**Crystals that contain titanium: calculated volume per atom and density of states near the Fermi level**

In a series of VASP calculations with r2SCAN+rVV10, the volume per atom and density of states near the Fermi level were determined for 13 crystals that contain titanium, and the table summarizes the outcome.

```
crystal            volume per atom (Å³)  DOS within 0.2 eV of the Fermi level (states/eV per atom)
TiSeS (P-3m1)                    20.661                                                       0.22
TiTa2Si2 (P4/mbm)                15.300                                                       0.25
TiV2S6 (P-31m)                   18.069                                                       0.35
TiTeSe (P-6m2)                   25.088                                                       0.42
TiMo2S6 (P-31m)                  18.148                                                       0.47
ZrTi2Si2Ge (Cmmm)                16.107                                                       0.50
Ti3WSi4 (Pmmm)                   14.346                                                       0.52
TiVGe (P4/nmm)                   14.920                                                       0.53
TiIr7 (Fm-3m)                    14.239                                                       0.58
TiCo (CsCl type)                 13.248                                                       0.61
TiTaO4 (R-3m)                     9.924                                                       0.70
TiAu (CsCl type)                 17.137                                                       0.79
TiCu4Ru (F-43m)                  12.399                                                       0.98
```

Of all the crystals listed, TiTeSe shows the largest volume per atom (25.088 Å³) and TiTaO4 the smallest (9.924 Å³). Crystals with a larger volume per atom tend to have a lower density of states near the Fermi level, although the trend is not strict. Not all crystals follow the trend, as TiAu and Ti3WSi4 show. The volume per atom is larger for TiAu (17.137 Å³ versus 14.346 Å³), but the density of states near the Fermi level of TiAu, 0.79 states/eV per atom, is higher than that of Ti3WSi4, 0.52 states/eV per atom. A second departure from this tendency appears for TiMo2S6 and TiTa2Si2: although TiMo2S6 has the larger volume per atom (18.148 Å³ against 15.300 Å³), its density of states near the Fermi level of 0.47 states/eV per atom is higher than the 0.25 states/eV per atom found for TiTa2Si2. The mean volume per atom amounts to 18.959 Å³ among the 3 crystals that contain sulfur and to 15.271 Å³ among the remaining ones.